**Calculated ionisation energy and mean nearest-neighbour distance of single layers**

For 11 single layers, the table gives the ionisation energy and mean nearest-neighbour distance as calculated with PBEsol in VASP 6.6.1.

| crystal | ionisation energy (eV) | mean nearest-neighbour distance (Å) |
|---|---|---|
| AlFeP2S6 | 4.427 | 2.1358 |
| TaIrTe4 | 4.437 | 2.6864 |
| Pt3Te4S2 | 4.728 | 2.5097 |
| GaBi3Te6 | 5.237 | 2.9315 |
| Hf2TeSeS2 | 5.419 | 2.5972 |
| ZrHf2Se3S3 | 5.858 | 2.5671 |
| HfPtS4 | 5.955 | 2.4263 |
| SiSnSe2S2 | 6.059 | 2.4276 |
| AsI3 | 6.131 | 2.8445 |
| BaSrI2F2 | 6.785 | 2.8323 |
| ZrHfO4 | 7.896 | 2.0886 |

Across these crystals, the ionisation energy gives no clear indication of the mean nearest-neighbour distance. Nearly equal in ionisation energy (4.427 eV and 4.437 eV), AlFeP2S6 and TaIrTe4 differ clearly in mean nearest-neighbour distance (2.1358 Å and 2.6864 Å).